Below are the volume per atom and density of 6 crystals that contain boron. All values come from PBE calculations run in VASP.

```
crystal	structure	volume per atom (Å³)	density (g/cm³)
InB3	P6_3/mmc	12.2	5.0
Sc2BP3	P6/mmm	16.4	3.3
In4B2As	I4/mmm	24.3	5.4
Ho2BN3	P6mm	19.6	5.4
Mn3B4	R-3m	8.3	6.0
K2SiB2	I4/mmm	17.1	2.5
```

Sorting the crystals by density reveals no clear pattern in the volume per atom. Dividing the mean atomic mass (in u) by the volume per atom (in Å³) and multiplying by 1.6605 gives the density in g/cm³. At 24.3 Å³, the volume per atom of In4B2As is the largest in the table. The smallest is that of Mn3B4, at 8.3 Å³.